Density and volume per atom of crystals of space group Pmmm that contain hydrogen

For 9 crystals of space group Pmmm that contain hydrogen, density and volume per atom were calculated with PBE using the unnamed code. The results are listed below.

```
crystal,density (g/cm³),volume per atom (Å³)
TiHO,4.06,8.8
Cu6Au2H,11.54,12.4
Ti2H,3.99,13.4
Hf3H4,9.38,13.6
InH3,3.07,15.9
Mo3H,7.50,16.0
AsHF,3.13,16.8
Na3H,1.00,29.0
Cs3H,2.17,76.5
```

The highest density in the table belongs to Cu6Au2H at 11.54 g/cm³, the lowest to Na3H at 1.00 g/cm³. Volume per atom and density tend to move in opposite directions: where volume per atom is larger, density is usually lower.

An exception: Hf3H4 has a volume per atom of 13.6 Å³ against 8.8 Å³ for TiHO, so the larger value, but a density of 9.38 g/cm³ against 4.06 g/cm³, which is higher. Hf3H4 is denser than TiHO despite its larger volume per atom. Its atoms have a mean mass of 77.07 u, compared with 21.62 u for TiHO, and that accounts for the difference. InH3 and Mo3H have nearly the same volume per atom, 15.9 Å³ and 16.0 Å³, but clearly different density: 3.07 g/cm³ against 7.50 g/cm³.